# Notes on crystals that contain rhenium: formation energies

This table gives the formation energies of 10 crystals that contain rhenium. The values are results of calculations with PBEsol in Quantum ESPRESSO. The mean atomic mass is not a result of the calculations. It follows directly from the formula.

```
crystal              mean atomic mass (u)  formation energy (eV/atom)
AlAgRe2 (P4/mmm)                      127                      0.5258
ZnAlRe2 (P4/mmm)                      116                      0.2645
Re3P2S3 (P-62m)                        90                     -0.0112
Os7Re (P-6m2)                         190                     -0.0487
Fe7RhRe4Si4 (P-43m)                    84                     -0.0637
LaRe3Si2 (P6/mmm)                     126                     -0.2554
Mg3ReH7 (P6_3/mmc)                     24                     -0.2976
Ba3ReH7 (P6_3/mmc)                     55                     -0.4022
ReWMoO9 (P2/m)                         51                     -1.9499
ReW2O9 (P4/mmm)                        58                     -2.0195
```

Crystals with a higher mean atomic mass tend to have a higher formation energy as well. The rule is not strict. ReW2O9 is an exception. Its mean atomic mass is higher than that of Mg3ReH7 (58 u against 24 u). Yet its formation energy, -2.0195 eV/atom, is lower than that of Mg3ReH7, -0.2976 eV/atom. The formation energy reaches its maximum for AlAgRe2 and its minimum for ReW2O9. The two values are 0.5258 eV/atom and -2.0195 eV/atom.